Data: density and volume per atom of 11 crystals that contain tin, each value calculated in VASP 6.6.1 with PBEsol.

| crystal | density (g/cm³) | volume per atom (Å³) |
|---|---|---|
| Ag2HgSnS4 (Ama2) | 5.7 | 23.972 |
| RbSn3 (P6_3/mmc) | 5.5 | 33.381 |
| LaSn2Pb (P4/mmm) | 8.8 | 27.383 |
| Si5Sn7 (P3m1) | 4.8 | 27.942 |
| Zn2CdGeSn2O8 (C2/m) | 6.3 | 12.821 |
| Si5Sn (Imm2) | 3.2 | 22.075 |
| Cs3Sn2PbI9 (P-3m1) | 4.7 | 46.972 |
| ZnSi2SnO6 (C2/c) | 4.2 | 13.401 |
| SiGe2Sn (P31m) | 4.9 | 24.808 |
| Si3SnO8 (Fmm2) | 2.3 | 20.059 |
| Sn3Pb (Cu3Au type) | 8.5 | 27.375 |

Highest value of density: LaSn2Pb, 8.8 g/cm³. Lowest value: Si3SnO8, 2.3 g/cm³. The volume per atom does not follow the density in any evident way in this table. The density follows from two quantities: the mean atomic mass (in u) and the volume per atom (in Å³). Their ratio, times 1.6605, gives the density in g/cm³. Of the crystals in the table, 3 contain lead. Their mean density is 7.3 g/cm³, against 4.6 g/cm³ for the remaining ones.

These results do not establish that each crystal can be made. Some of the structures exist only on paper.